# The band gaps of crystals that contain oxygen

Using mBJ in VASP, we obtain the band gaps of 15 crystals that contain oxygen. The table below lists the results. A relaxation with PBEsol provides the crystal structures used here. Unlike the other values, the mean atomic mass follows from the formula and requires no calculation.

```
crystal                   mean atomic mass (u)  band gap (eV)
BaSrZrHfO6 (Cm)                           59.1           4.85
ZrHf2O6 (C222)                            60.5           6.38
ScTaO4 (Cmmm)                             48.3           3.85
ZrHf3O8 (Amm2)                            62.9           5.61
ZrHfO4 (Cm)                               55.6           5.45
CdCuGeO4 (Pmc2_1)                         44.7           2.35
Li2HfO3 (C2/c)                            40.1           6.11
Li2FeO4 (Cmcm)                            19.1           1.43
LuGa2InO6 (R3)                            52.5           4.59
Sn2Pb4P2O13 (Imm2)                        63.6           1.88
CaCdC2O6 (R-3)                            27.3           6.38
KTaO3 (cubic perovskite)                  53.6           3.50
YScAl2O6 (R3)                             28.4           5.92
ZrHfGeSnO8 (I-4)                          49.1           5.20
Sc2CdO4 (R3m)                             38.0           4.96
```

Comparing the band gap with the mean atomic mass, we see no consistent pattern in this table.